**Calculated lattice parameter b, maximum zone-centre phonon frequency without LO shift, lattice parameter c and band gap for crystals of space group Amm2 that contain antimony**

None of the values in this table are measured. The lattice parameter b, maximum zone-centre phonon frequency without LO shift, lattice parameter c and band gap of these 8 crystals of space group Amm2 that contain antimony come from r2SCAN calculations carried out in VASP.

```
crystal	b (Å)	max. phonon at Γ, no LO shift (cm⁻¹)	c (Å)	band gap (eV)
AlIn3SbP3	8.4021	409.9	11.9406	0.7
AlGa3Sb2P2	8.1929	387.9	11.6383	0.6
AlGa3SbP3	7.9778	447.0	11.2853	0.4
AlIn3Sb2P2	8.6161	353.4	12.2742	0.4
AlGaIn2Sb4	8.9829	305.3	12.7074	0.2
AlB3Sb4	7.8268	583.6	11.1073	0.2
GaIn3Sb4	9.1333	193.1	12.9086	0.0
In4SbP3	8.5949	308.3	12.1531	0.0
```

The maximum zone-centre phonon frequency without LO shift runs from 193.1 cm⁻¹ for GaIn3Sb4 up to 583.6 cm⁻¹ for AlB3Sb4. Compare lattice parameter c and maximum zone-centre phonon frequency without LO shift and you find that the larger the lattice parameter c, the lower the maximum zone-centre phonon frequency without LO shift, in most but not all cases. AlIn3SbP3 and AlGa3Sb2P2 run against this: AlIn3SbP3 has the larger lattice parameter c (11.9406 Å against 11.6383 Å), yet its maximum zone-centre phonon frequency without LO shift is higher (409.9 cm⁻¹ against 387.9 cm⁻¹).